### Properties of crystals that contain nitrogen: estimated Vickers hardness and volume per atom

Calculated values of estimated Vickers hardness and volume per atom are given below for 7 crystals that contain nitrogen. All calculations were performed with PET-MAD-S 1.6 in UPET.

```
crystal	structure	estimated Vickers hardness (GPa)	volume per atom (Å³)
GeSn2N4	P2_1/m	6.42	15.260
AlGaPN	Pc	9.69	15.233
Al3P2N	Imm2	10.04	16.529
Al3Ga3PN5	P3m1	12.80	12.101
Ge5SnN8	I-4	14.17	11.877
Al2GaInN4	Pm	15.44	11.855
Si3N4	P6_3/m	18.52	10.392
```

In general, the estimated Vickers hardness is lower where the volume per atom is larger. Not all crystals follow this pattern. For Al3P2N, the volume per atom is 16.529 Å³ and thus larger than the 15.260 Å³ of GeSn2N4, while the estimated Vickers hardness of Al3P2N (10.04 GPa) is higher than that of GeSn2N4 (6.42 GPa). A mean volume per atom of 14.621 Å³ is found for the 3 crystals that contain phosphorus. For the others, the mean is 12.346 Å³.